For 20 crystals of three elements, the table gives the longitudinal speed of sound, density, transverse speed of sound and Poisson's ratio as calculated with PBE in SIESTA 5.4.2.

| crystal | structure | longitudinal speed of sound (km/s) | density (g/cm³) | transverse speed of sound (km/s) | Poisson's ratio |
|---|---|---|---|---|---|
| Al4PN3 | P-43m | 9.3 | 2.9 | 5.288 | 0.2612 |
| Sc2InN3 | Immm | 7.7 | 5.6 | 4.568 | 0.2313 |
| Fe3SnC | Pm-3m | 6.6 | 8.8 | 3.753 | 0.2657 |
| NbCoRu2 | P4/mmm | 6.3 | 10.5 | 3.373 | 0.2992 |
| Hf4C3N | Pm-3m | 6.3 | 12.8 | 3.869 | 0.1942 |
| TaAlRu2 | Heusler | 6.1 | 11.5 | 3.438 | 0.2664 |
| LaOF | half-Heusler | 5.6 | 6.0 | 2.938 | 0.3115 |
| HfPbO3 | cubic perovskite | 5.4 | 10.0 | 2.969 | 0.2783 |
| CoPtSi | half-Heusler | 5.1 | 11.1 | 2.495 | 0.3441 |
| ZrPtSn | half-Heusler | 4.6 | 10.2 | 2.472 | 0.2999 |
| LuMgZn2 | Heusler | 4.4 | 7.3 | 2.575 | 0.2461 |
| HfPtGe | half-Heusler | 4.3 | 12.5 | 2.165 | 0.3337 |
| AlAgSe2 | I-42d | 4.0 | 4.8 | 1.744 | 0.3797 |
| Ba2SeS | P4/mmm | 3.9 | 4.5 | 2.280 | 0.2494 |
| ZnCdSe2 | Pmc2_1 | 3.9 | 5.3 | 1.881 | 0.3512 |
| NaSnP | P6_3mc | 3.8 | 3.6 | 2.187 | 0.2464 |
| NaSbF6 | Fm-3m | 3.6 | 2.8 | 1.741 | 0.3460 |
| GaIn2Sb3 | Cc | 3.6 | 5.3 | 2.007 | 0.2670 |
| Cd4Te3Se | P-43m | 3.1 | 5.4 | 1.441 | 0.3623 |
| HgCdTe2 | R3m | 2.9 | 6.4 | 1.327 | 0.3618 |

- The Poisson's ratio ranges from 0.1942 for Hf4C3N to 0.3797 for AlAgSe2.
- In most cases, where the transverse speed of sound is higher, the Poisson's ratio is lower.
- Compare NbCoRu2 and NaSnP: the first has the higher transverse speed of sound, 3.373 km/s against 2.187 km/s, but its Poisson's ratio is higher, 0.2992 against 0.2464.
- HfPbO3 and Ba2SeS form a second exception: HfPbO3 has the higher transverse speed of sound (2.969 km/s against 2.280 km/s), yet its Poisson's ratio is higher (0.2783 against 0.2494).

Volumes calculated with PBE tend to exceed measured ones a little, so the densities come out slightly low.